The mean nearest-neighbour distance and density of crystals of space group Cm

Here are 17 crystals of space group Cm with their mean nearest-neighbour distance and density. None of these numbers were measured. They come from LDA calculations run in SIESTA 5.4.2. The mean atomic mass is not a calculated result. It follows directly from each formula.

| crystal | mean nearest-neighbour distance (Å) | mean atomic mass (u) | density (g/cm³) |
|---|---|---|---|
| Si3C5 | 1.60 | 18.04 | 2.698 |
| AlBAs2 | 2.14 | 46.91 | 4.186 |
| Mg3CdO4 | 2.05 | 31.17 | 4.310 |
| GaIn3S4 | 2.44 | 67.80 | 4.710 |
| Al2GaBSb2As2 | 2.33 | 65.98 | 4.827 |
| Ge2Sn2SeS3 | 2.71 | 69.73 | 5.248 |
| In2SiGeO7 | 1.76 | 40.21 | 5.529 |
| Ga4Sb3As | 2.54 | 89.89 | 5.591 |
| Ni5Pd3Si8 | 2.29 | 52.34 | 6.884 |
| NbMoAs4 | 2.57 | 81.42 | 7.909 |
| TaWMo2Se8 | 2.54 | 99.04 | 8.280 |
| W2SeS3 | 2.41 | 90.47 | 8.528 |
| Ti2Ta2CN3 | 2.04 | 63.96 | 9.168 |
| Pt3Se5S | 2.48 | 112.46 | 9.663 |
| W3Si4Ge2 | 2.60 | 89.90 | 10.912 |
| TaNb5W6 | 2.73 | 145.71 | 14.925 |
| HfTaW2N4 | 2.17 | 97.89 | 15.748 |

The mean nearest-neighbour distance ranges from 1.60 Å for Si3C5 up to 2.73 Å for TaNb5W6. As a rule, the mean nearest-neighbour distance goes up with the mean atomic mass. It is a tendency, not a law. Pt3Se5S and Ge2Sn2SeS3 go against the trend. The mean atomic mass is 112.46 u for Pt3Se5S and 69.73 u for Ge2Sn2SeS3. But the mean nearest-neighbour distance is 2.48 Å for Pt3Se5S and 2.71 Å for Ge2Sn2SeS3, so it is smaller for Pt3Se5S.